Point defects in crystals that contain iridium: calculated density of states near the Fermi level and defect formation energy

Using the unnamed code at the r2SCAN level, I obtained the density of states near the Fermi level and defect formation energy for 13 point defects in crystals that contain iridium, as tabulated below.

```
crystal      crystal structure                                                                              defect  DOS within 0.4 eV of the Fermi level (states/eV per atom)  defect formation energy (eV)
Ga3In5Ir4                P-43m                                   Ga-on-In antisite (site 3 of 3), cell of 48 atoms                                                        0.5                        -0.580
Ni5Pt2IrSi8                 Pm                                   Pt-on-Ni antisite (site 4 of 5), cell of 32 atoms                                                        0.2                        -0.410
Al4CoIr2                  R-3m                                                   Al interstitial, cell of 29 atoms                                                        0.4                        -0.372
In2Ir             antifluorite                                                   Ir interstitial, cell of 25 atoms                                                        0.4                        -0.093
CuIr                      R-3m                                                    B interstitial, cell of 33 atoms                                                        0.8                        -0.033
AlIr                      P3m1  Al vacancy (site 3 of 4), −3% biaxial strain in the (0001) plane, cell of 31 atoms                                                        0.5                         0.601
VIr3                Cu3Au type                                                    H interstitial, cell of 33 atoms                                                        0.6                         0.672
Hf4Ti3IrSi8                 Pm                                          Si vacancy (site 6 of 8), cell of 31 atoms                                                        0.4                         1.362
TaAl4Ir5                P4/mmm                                   Al-on-Ir antisite (8-fold site), cell of 40 atoms                                                        0.2                         2.515
Nb2PtIrMo4                  Pm                                          Nb vacancy (site 1 of 2), cell of 31 atoms                                                        0.9                         2.951
IrBiO4                    C2/c                                           O vacancy (2-fold site), cell of 35 atoms                                                        0.5                         3.086
Nb3Ir                    Pm-3n                                                        Ir vacancy, cell of 31 atoms                                                        0.8                         3.617
IrWO5                     Amm2                                                  Ir-on-W antisite, cell of 28 atoms                                                        0.3                         5.498
```

In these data, knowing the density of states near the Fermi level of a crystal says little about its defect formation energy. The defect formation energy ranges from -0.580 eV for the Ga-on-In antisite in Ga3In5Ir4 to 5.498 eV for the Ir-on-W antisite in IrWO5.